**Crystals that contain zinc compared by band gap and formation energy**

Below are 8 crystals that contain zinc with their band gap and formation energy, each calculated with LDA using SIESTA.

```
crystal     structure  band gap (eV)  formation energy (eV/atom)
Sr2ZnPdO4      P4/mmm           0.00                     −1.9770
ZnCdGeO4         Imma           0.63                     −1.6626
MgZnAl4S8       F-43m           2.34                     −1.3152
ZnPbS2         I4/mcm           0.00                     −0.6650
Zn6Se5S          P3m1           1.56                     −0.6365
ZnCd2Hg2S5       Imm2           0.54                     −0.5905
Zn2CdSe3         P3m1           0.93                     −0.5303
Zn3CoAu          P3m1           0.00                      0.0416
```

Zn3CoAu has the highest formation energy in the table (0.0416 eV/atom), and Sr2ZnPdO4 has the lowest (−1.9770 eV/atom). There is no evident relation between formation energy and band gap in these data.